# Computed band gaps for crystals that contain bismuth

We calculated the band gaps of 10 crystals that contain bismuth with MVS, using VASP, and collected the results in this table. All geometries were relaxed with r2SCAN first, and the values here were calculated on those. The mean atomic mass isn't a calculated result. It follows directly from the formula.

```
crystal   structure  band gap (eV)  mean atomic mass (u)
AlBiO3          R3c          3.497                  56.8
Bi4TeSO4       Cmmm          0.948                 106.0
BiSb7           R3m          0.000                 132.7
SrBi2O6       P-31m          2.307                  66.8
BiSb            R3m          0.237                 165.4
Ga3BiP2        P3m1          0.000                  80.0
Pb4Bi2O      I4/mmm          0.000                 180.4
Bi7Sb           R3m          0.000                 198.1
ZnBiAsSe        R3m          0.619                 107.1
Ca4Bi2O      I4/mmm          1.606                  84.9
```

On average, the band gap is 1.672 eV for the 5 crystals that contain oxygen and 0.171 eV for the rest. In most cases, the crystals with a higher mean atomic mass show a smaller band gap. Not every pair fits. The mean atomic mass of ZnBiAsSe is higher than that of Ga3BiP2 (107.1 u against 80.0 u), and still the band gap of ZnBiAsSe is larger (0.619 eV against 0.000 eV).